The following table contains calculated minimum direct gaps for 9 crystals that contain oxygen. The calculations used PBEsol as implemented in VASP. These calculations used structures relaxed in advance with PBE. The mean atomic mass given in the table derives from the formula alone.

| crystal | structure | minimum direct gap (eV) | mean atomic mass (u) |
|---|---|---|---|
| MgWO4 | P2/c | 3.2 | 45.36 |
| Mg3ZnO4 | R-3m | 3.1 | 25.29 |
| SrTi2PbO6 | Pmm2 | 2.8 | 48.65 |
| HfSnO4 | P-42_1m | 2.3 | 60.20 |
| ZrTi3O8 | C222 | 2.2 | 30.23 |
| Sr4Ti3O10 | I4/mmm | 2.1 | 38.47 |
| SnSiO4 | I4_1/amd | 1.9 | 35.13 |
| Cd2As2O7 | C2/m | 1.7 | 44.24 |
| WO3 | ReO3 type | 1.6 | 57.96 |

For these crystals, the mean atomic mass and the minimum direct gap appear unrelated. The minimum direct gap ranges from 1.6 eV for WO3 to 3.2 eV for MgWO4.